This table reports the mean nearest-neighbour distance, formation energy and density of states near the Fermi level of 10 crystals of three elements, calculated with r2SCAN+D3(BJ) using the unnamed plane-wave code. Unlike the other columns, the mean atomic mass comes from the formula alone, not from the calculations.

```
crystal	mean atomic mass (u)	mean nearest-neighbour distance (Å)	formation energy (eV/atom)	DOS within 0.2 eV of the Fermi level (states/eV per atom)
Pt3Te4Se2 (Cm)	139	2.6191	-0.4166	0.3
HfTaSe4 (P-6m2)	113	2.6366	-1.1194	0.4
SnTeS (R3m)	93	2.8051	-0.0563	0.6
Al4BiSb3 (I4mm)	85	2.7535	-0.0051	0.1
HfTi2Se6 (P-31m)	83	2.5716	-1.3719	0.1
TaSnS4 (P-6m2)	71	2.5302	-0.7413	0.5
NbWS4 (P-6m2)	67	2.4363	-1.1216	0.4
Nb3SeS5 (R3)	58	2.4802	-1.2040	0.6
NbSnS4 (P2/m)	57	2.4945	-0.8578	0.4
Ti3TaSi4 (Pmmm)	55	2.5840	-0.5068	0.5
```

In most cases, a larger mean nearest-neighbour distance goes together with a higher formation energy. Compared with TaSnS4, HfTaSe4 has a larger mean nearest-neighbour distance (2.6366 Å vs. 2.5302 Å) and still a lower formation energy (−1.1194 eV/atom vs. −0.7413 eV/atom), contrary to the trend. A further counterexample is given by HfTi2Se6 relative to NbWS4. Here the larger mean nearest-neighbour distance belongs to HfTi2Se6 (2.5716 Å vs. 2.4363 Å), and yet HfTi2Se6 has a lower formation energy, −1.3719 eV/atom as opposed to −1.1216 eV/atom.